This table lists the band gap, ionisation energy and electron affinity of 7 films that contain germanium. All values were calculated with LDA in CP2K 2026.2. All structures had already been relaxed with PBEsol. The calculations here used those structures.

<table>
<tr><th>crystal</th><th>crystal structure</th><th>film</th><th>band gap (eV)</th><th>ionisation energy (eV)</th><th>electron affinity (eV)</th></tr>
<tr><td>SiGeSn2(11-20)</td><td>R3m</td><td>8.6 Å, H-capped</td><td>1.0</td><td>4.5</td><td>3.515</td></tr>
<tr><td>Ge3SnTe2Se2(010)</td><td>Cm</td><td>10.3 Å</td><td>0.5</td><td>4.8</td><td>4.285</td></tr>
<tr><td>Hg5Si2Ge3S5(11-20)</td><td>–</td><td>9 Å, Si at the surface</td><td>0.5</td><td>5.3</td><td>4.825</td></tr>
<tr><td>ZnGeN2(11-20)</td><td>R3m</td><td>6.4 Å</td><td>0.7</td><td>6.0</td><td>5.228</td></tr>
<tr><td>MgGeO3(100)</td><td>C2/m</td><td>5.3 Å</td><td>1.6</td><td>6.6</td><td>4.971</td></tr>
<tr><td>ZnGeO3(11-20)</td><td>R-3</td><td>5.0 Å</td><td>2.0</td><td>7.4</td><td>5.406</td></tr>
<tr><td>TiGe2O6(001)</td><td>C2</td><td>5.8 Å</td><td>2.3</td><td>7.6</td><td>5.297</td></tr>
</table>

There is a trend here. As the ionisation energy goes up, the electron affinity tends to go up too. Expect some exceptions. Not every pair follows the trend. For MgGeO3(100) the ionisation energy is 6.6 eV and the electron affinity is 4.971 eV. For ZnGeN2(11-20) they are 6.0 eV and 5.228 eV. So MgGeO3(100) has the higher ionisation energy, but its electron affinity is smaller. Start with the extremes. TiGe2O6(001) has the highest ionisation energy in the table, at 7.6 eV. SiGeSn2(11-20) has the lowest, at 4.5 eV.